**Computed values: band gap and mean nearest-neighbour distance of sheets that contain iodine**

The table lists 7 sheets that contain iodine with their band gap and mean nearest-neighbour distance. All values were calculated with optB88-vdW in CP2K 2026.2.

```
crystal             form  band gap (eV)  mean nearest-neighbour distance (Å)
LaYC2I2         2 layers           0.00                               2.3132
ZrIN            2 layers           0.74                               2.4718
ZnAlGaP2I2  single layer           1.70                               2.4177
ZnAl2P2I2   single layer           1.71                               2.4296
ZnGa2P2I2   single layer           1.74                               2.4507
CdI2            2 layers           2.51                               3.0498
PbI2        single layer           2.64                               3.2898
```

The largest band gap belongs to PbI2, with 2.64 eV. The smallest band gap belongs to LaYC2I2, with 0.00 eV. Compare the band gap with the mean nearest-neighbour distance. In most cases the crystal whose band gap is larger also has the larger mean nearest-neighbour distance. Compare ZnAl2P2I2 and ZrIN. ZnAl2P2I2 has the larger band gap, 1.71 eV against 0.74 eV. But its mean nearest-neighbour distance, 2.4296 Å, is smaller than the 2.4718 Å of ZrIN.